## Crystals of space group F222 and their formation energy and volume per atom

We calculated the formation energy and volume per atom of 10 crystals of space group F222. The method was PET-OMat-S. The calculations ran in UPET. The mean atomic mass was not calculated. It is taken from the formula.

| crystal | formation energy (eV/atom) | mean atomic mass (u) | volume per atom (Å³) |
|---|---|---|---|
| TiAl4Mo | -0.2028 | 42 | 15.939 |
| Ga2Si3Ge | 0.2375 | 49 | 17.250 |
| TiSiGe | -0.4624 | 50 | 15.163 |
| TiAl4W | -0.1381 | 57 | 15.895 |
| TiWSi4 | -0.4497 | 57 | 13.869 |
| ZrNiSi2Ge2 | -0.1393 | 59 | 15.830 |
| TiVGe4 | -0.2985 | 65 | 15.522 |
| Mg2ZnCd2Ni | -0.1188 | 66 | 18.372 |
| ZnCdSb4 | 0.0162 | 111 | 30.722 |
| InSn5 | 0.0191 | 118 | 28.158 |

The largest volume per atom in the table belongs to ZnCdSb4, at 30.722 Å³. The smallest belongs to TiWSi4, at 13.869 Å³. Crystals with a larger volume per atom mostly have a higher formation energy as well. The tendency does not hold for ZnCdSb4 and Ga2Si3Ge. The volume per atom of ZnCdSb4 is 30.722 Å³, that of Ga2Si3Ge is 17.250 Å³. The formation energy of ZnCdSb4 is 0.0162 eV/atom, that of Ga2Si3Ge is 0.2375 eV/atom, so it is lower for ZnCdSb4. The mean volume per atom is 15.278 Å³ for the 5 crystals that contain titanium. It is 22.066 Å³ for the others.